**Values of mean nearest-neighbour distance and formation energy obtained for crystals that contain niobium**

Using VASP with MS2, the mean nearest-neighbour distance and formation energy were computed for 9 crystals that contain niobium. The table below summarises the results.

```json
[
  {"crystal": "NbAlO4 (P-4m2)", "mean nearest-neighbour distance (Å)": 1.91, "formation energy (eV/atom)": -2.7015},
  {"crystal": "ScNbO4 (P-4m2)", "mean nearest-neighbour distance (Å)": 2.04, "formation energy (eV/atom)": -3.0415},
  {"crystal": "KLiNb2O6 (R32)", "mean nearest-neighbour distance (Å)": 2.07, "formation energy (eV/atom)": -2.6261},
  {"crystal": "TiNbN2 (P-6m2)", "mean nearest-neighbour distance (Å)": 2.18, "formation energy (eV/atom)": -1.3883},
  {"crystal": "Ta3NbC4 (Cmmm)", "mean nearest-neighbour distance (Å)": 2.22, "formation energy (eV/atom)": -0.5542},
  {"crystal": "Nb6CoCu (Pm-3)", "mean nearest-neighbour distance (Å)": 2.60, "formation energy (eV/atom)": 0.0393},
  {"crystal": "NbAs (I4_1md)", "mean nearest-neighbour distance (Å)": 2.61, "formation energy (eV/atom)": -0.7613},
  {"crystal": "NbZn2 (cubic Laves)", "mean nearest-neighbour distance (Å)": 2.63, "formation energy (eV/atom)": -0.2205},
  {"crystal": "Nb3Sn (Pm-3n)", "mean nearest-neighbour distance (Å)": 2.71, "formation energy (eV/atom)": -0.2768}
]
```

The formation energy ranged from -3.0415 eV/atom for ScNbO4 to 0.0393 eV/atom for Nb6CoCu. A higher formation energy was usually found in the crystals whose mean nearest-neighbour distance was larger. This tendency did not hold for Nb3Sn and Nb6CoCu. Although Nb3Sn had the larger mean nearest-neighbour distance (2.71 Å against 2.60 Å), its formation energy of -0.2768 eV/atom was lower than the 0.0393 eV/atom of Nb6CoCu. Splitting the table gave a mean formation energy of -2.7897 eV/atom for the 3 crystals that contain oxygen and of -0.5270 eV/atom for the others.